Calculated maximum zone-centre phonon frequency without LO shift and longitudinal speed of sound of crystals that contain rhenium

Below are maximum zone-centre phonon frequency without LO shift and longitudinal speed of sound of 15 crystals that contain rhenium, all computed with PET-OMat-S in UPET 0.3.1.

| crystal | structure | max. phonon at Γ, no LO shift (cm⁻¹) | longitudinal speed of sound (km/s) |
|---|---|---|---|
| Re3MoO12 | P4/mmm | 1039.95 | 7.6 |
| Mg2Re2O7 | Fd-3m | 737.71 | 6.0 |
| ReO3 | ReO3 type | 681.72 | 7.4 |
| Re3SnC | Pm-3m | 575.07 | 4.8 |
| CoReP | Pnma | 469.23 | 6.0 |
| Ta2ReMoP4 | P3m1 | 450.67 | 5.9 |
| YFe2ReSi2 | Cmmm | 448.47 | 5.6 |
| FeRe3Si4 | R3 | 443.57 | 5.6 |
| YOs2ReSi2 | Cmmm | 438.04 | 5.1 |
| TaRe2WP4 | Amm2 | 436.77 | 5.5 |
| Mn2ReSi | Heusler | 304.55 | 5.9 |
| ZnNi2Re | Pmmm | 253.78 | 4.9 |
| ReW3 | P4/mmm | 201.11 | 5.0 |
| TaRe2 | CdI2 type | 183.20 | 4.8 |
| Re5Mo3 | P4/mmm | 168.13 | 5.1 |

For Mg2Re2O7 and Mn2ReSi, longitudinal speed of sound is nearly equal (6.0 km/s against 5.9 km/s), while maximum zone-centre phonon frequency without LO shift differs clearly (737.71 cm⁻¹ against 304.55 cm⁻¹). The maximum zone-centre phonon frequency without LO shift is mostly higher where the longitudinal speed of sound is higher. Against this tendency, the longitudinal speed of sound of Mn2ReSi exceeds that of Re3SnC (5.9 km/s against 4.8 km/s), while its maximum zone-centre phonon frequency without LO shift is lower: 304.55 cm⁻¹ against 575.07 cm⁻¹. Averaged over the 3 crystals that contain oxygen, the longitudinal speed of sound is 7.0 km/s. Over the remaining crystals it is 5.3 km/s.